Calculated with LDA in Quantum ESPRESSO, the mean nearest-neighbour distance and density of states near the Fermi level of 8 films with (10-10) faces that contain nitrogen are collected in the table below.

| crystal | crystal structure | film | mean nearest-neighbour distance (Å) | DOS within 0.2 eV of the Fermi level (states/eV per atom) |
|---|---|---|---|---|
| Hf2CN(10-10) | R-3m | 3.7 Å | 2.05 | 0.65 |
| ZrTiN2(10-10) | R-3m | 4.5 Å | 1.98 | 0.54 |
| Hf3CN2(10-10) | P-3m1 | 5.5 Å | 2.05 | 0.53 |
| NbN(10-10) | NiAs type | 10.2 Å | 2.14 | 0.51 |
| Sc2VN3(10-10) | P-3m1 | 7.9 Å | 2.01 | 0.44 |
| TiMoN2(10-10) | P-3m1 | 12.2 Å | 2.07 | 0.43 |
| TaMoN2(10-10) | P-3m1 | 9.9 Å | 2.12 | 0.39 |
| ZrN(10-10) | NiAs type | 8.2 Å | 2.21 | 0.39 |

Density of states near the Fermi level and mean nearest-neighbour distance tend to move in opposite directions here, with some exceptions. Compare NbN(10-10) with TiMoN2(10-10). The density of states near the Fermi level of NbN(10-10) is higher (0.51 states/eV per atom against 0.43 states/eV per atom), yet its mean nearest-neighbour distance (2.14 Å) is larger than that of TiMoN2(10-10) (2.07 Å). Mean nearest-neighbour distance ranges from 1.98 Å for ZrTiN2(10-10) up to 2.21 Å for ZrN(10-10).